We calculated the substitution energy, maximum gap near the Fermi level and distance to the site's neighbours for 15 bismuth-doped crystals with r2SCAN+rVV10 in the unnamed code. The results are given in the table.

```
crystal    crystal structure                      defect  substitution energy (eV)  max. gap near the Fermi level (eV)  mean distance to neighbours (Å)
CaWO4                 I4_1/a  Bi-doped, cell of 48 atoms                       7.0                                3.83                             2.44
SrSnB2O6                 R-3  Bi-doped, cell of 40 atoms                       3.3                                2.97                             2.21
MnAl2O4               spinel  Bi-doped, cell of 56 atoms                       6.6                                2.90                             2.20
Mg3Zn2O5              I4/mmm  Bi-doped, cell of 50 atoms                       8.1                                2.18                             2.31
ZnGa2O4               spinel  Bi-doped, cell of 28 atoms                       4.8                                2.10                             2.20
PbO                   P6_3mc  Bi-doped, cell of 32 atoms                       1.2                                1.63                             2.20
Ga2Se3                I4_1md  Bi-doped, cell of 40 atoms                       2.3                                1.32                             2.71
ZnTe                wurtzite  Bi-doped, cell of 36 atoms                       2.8                                1.23                             3.05
ZnAg2I4               Pmn2_1  Bi-doped, cell of 28 atoms                       1.9                                0.88                             3.15
Ge7SnSe8                  Cm  Bi-doped, cell of 32 atoms                       1.9                                0.73                             2.78
MgPbTeSe                 R3m  Bi-doped, cell of 28 atoms                       1.5                                0.71                             3.12
CuInS2                 I-42d  Bi-doped, cell of 32 atoms                       1.8                                0.58                             2.69
NaSnP                 P6_3mc  Bi-doped, cell of 24 atoms                       1.1                                0.53                             2.67
GeSb2Te3S                R3m  Bi-doped, cell of 28 atoms                       0.2                                0.31                             2.99
SnSb2Te4                R-3m  Bi-doped, cell of 28 atoms                       0.7                                0.25                             3.15
```

At one end of the range stood Bi-doped Mg3Zn2O5, with a substitution energy of 8.1 eV, the highest substitution energy in the table. At the other end stood Bi-doped GeSb2Te3S, with 0.2 eV. On the whole, the substitution energy was higher where the maximum gap near the Fermi level was larger. This did not hold for Bi-doped PbO and Bi-doped Ge7SnSe8. Although the maximum gap near the Fermi level was larger for Bi-doped PbO (1.63 eV) than for Bi-doped Ge7SnSe8 (0.73 eV), the substitution energy of Bi-doped PbO (1.2 eV) was lower than that of Bi-doped Ge7SnSe8 (1.9 eV). We also recorded an exception for Bi-doped SrSnB2O6 against Bi-doped Mg3Zn2O5. With maximum gap near the Fermi level values of 2.97 eV and 2.18 eV, Bi-doped SrSnB2O6 was the one with the larger maximum gap near the Fermi level, but its substitution energy (3.3 eV) was lower than that of Bi-doped Mg3Zn2O5 (8.1 eV). We split the table into the 6 crystals that contain oxygen and the others. The mean substitution energy was 5.2 eV for the first group and 1.6 eV for the second. The defects were neutral, and their energies were for atoms exchanged with the pure elements.